For 11 copper-doped crystals that contain nickel, change in volume per atom and distance to the site's neighbours were computed at the PET-OMat-S level with UPET, as listed below.

```
crystal,crystal structure,defect,change in volume (%),mean distance to neighbours (Å)
Sr2NiMoO6,I4/m,"Cu-doped, cell of 40 atoms",0.07,2.09
FeNiB2,Amm2,"Cu-doped, cell of 24 atoms",0.87,2.22
TiCoNiSi6,P3m1,"Cu-doped, cell of 36 atoms",0.73,2.38
Ni8Si3Ge5,Pm,"Cu-doped, cell of 32 atoms",-0.77,2.49
Ni,fcc,"Cu-doped, cell of 27 atoms",0.31,2.49
Ni3Si,Cu3Au type,"Cu-doped, cell of 32 atoms",0.31,2.49
CaNi4Si2Pb,P-6m2,"Cu-doped, cell of 32 atoms",0.51,2.50
FeNi,P4/mmm,"Cu-doped, cell of 32 atoms",0.12,2.52
Al4Ni3Rh,P4/mmm,"Cu-doped, cell of 32 atoms",0.57,2.52
AlNi3,Cu3Au type,"Cu-doped, cell of 32 atoms",0.32,2.53
ThNi,Pnma,"Cu-doped, cell of 32 atoms",0.46,2.93
```

Of all entries, Cu-doped ThNi reaches the largest distance to the site's neighbours (2.93 Å), while Cu-doped Sr2NiMoO6 has the smallest (2.09 Å). Change in volume per atom and distance to the site's neighbours look unrelated across these entries.